Overview of density of states near the Fermi level and Fermi velocity in crystals of two elements

The table lists the density of states near the Fermi level and Fermi velocity of 10 crystals of two elements, calculated with LDA in FLEUR MaX-R8.1. A prior relaxation with PBEsol provided the crystal structures for these calculations. The mean atomic mass requires no calculation beyond the formula itself.

| crystal | DOS within 0.2 eV of the Fermi level (states/eV per atom) | mean atomic mass (u) | mean Fermi velocity (×10⁵ m/s) |
|---|---|---|---|
| MnCo (CsCl type) | 1.064 | 56.94 | 2.66 |
| NiW (P4/mmm) | 0.910 | 121.27 | 4.26 |
| CuO (rock salt) | 0.710 | 39.77 | 4.78 |
| MoC (WC type) | 0.212 | 53.98 | 5.65 |
| AlRu (WC type) | 0.535 | 64.03 | 6.13 |
| TaC (zinc blende) | 0.371 | 96.48 | 6.79 |
| WMo2 (I4/mmm) | 0.580 | 125.25 | 6.95 |
| ZrP (rock salt) | 0.442 | 61.10 | 8.13 |
| InAg (Imma) | 0.325 | 111.34 | 10.56 |
| Ga2Au (antifluorite) | 0.313 | 112.14 | 11.15 |

Where the Fermi velocity is higher, the density of states near the Fermi level is usually lower. Compare ZrP and MoC: the Fermi velocity is 8.13 ×10⁵ m/s for ZrP and 5.65 ×10⁵ m/s for MoC, yet the density of states near the Fermi level of ZrP, 0.442 states/eV per atom, is higher than that of MoC, 0.212 states/eV per atom. The density of states near the Fermi level ranges from 0.212 states/eV per atom for MoC to 1.064 states/eV per atom for MnCo.